# Films that contain palladium and their computed surface energy and mean nearest-neighbour distance

For 12 films that contain palladium, we calculated surface energy and mean nearest-neighbour distance with PET-OMat-S as implemented in UPET, and the results are collected below.

```
crystal	crystal structure	film	surface energy (J/m²)	mean nearest-neighbour distance (Å)
Sr4PdPb(100)	Pmn2_1	5.3 Å	0.22	3.125
PdTe(10-10)	NiAs type	7.2 Å	0.33	2.744
PdPtSn8(100)	C222	6.5 Å	0.39	2.773
Mg4ZnPd(100)	C2/m	15.2 Å	0.66	2.767
CuPdSn2(010)	Pnnm	7.0 Å	0.70	2.641
ZnAl4Pd(100)	I422	12.4 Å	0.93	2.565
Lu2InPd2(100)	P4/mbm	7.5 Å	1.17	2.829
FePd3(111)	Cu3Au type	4.5 Å	1.42	2.591
Ni3PdSi4(010)	P2_1/m	5.1 Å	1.46	2.274
PdPtSi2(010)	Pmc2_1	18.0 Å	1.77	2.427
Ni2Pd(010)	Immm	3.5 Å	1.93	2.449
Ni5Pd2(100)	C2/m	12.0 Å	2.17	2.503
```

The mean nearest-neighbour distance and the surface energy tend to move in opposite directions: where the mean nearest-neighbour distance is larger, the surface energy is mostly lower. The tendency does not hold for Lu2InPd2(100) and PdTe(10-10). The mean nearest-neighbour distance is 2.829 Å for Lu2InPd2(100) and 2.744 Å for PdTe(10-10), while the surface energy is 1.17 J/m² and 0.33 J/m² respectively, so the surface energy of Lu2InPd2(100) is higher. Likewise, when we compare Ni5Pd2(100) with Ni3PdSi4(010), we see a larger mean nearest-neighbour distance for Ni5Pd2(100) (2.503 Å vs. 2.274 Å) together with a higher surface energy (2.17 J/m² vs. 1.46 J/m²). At one end of the mean nearest-neighbour distance range we find Sr4PdPb(100) with 3.125 Å, and at the other end Ni3PdSi4(010) with 2.274 Å.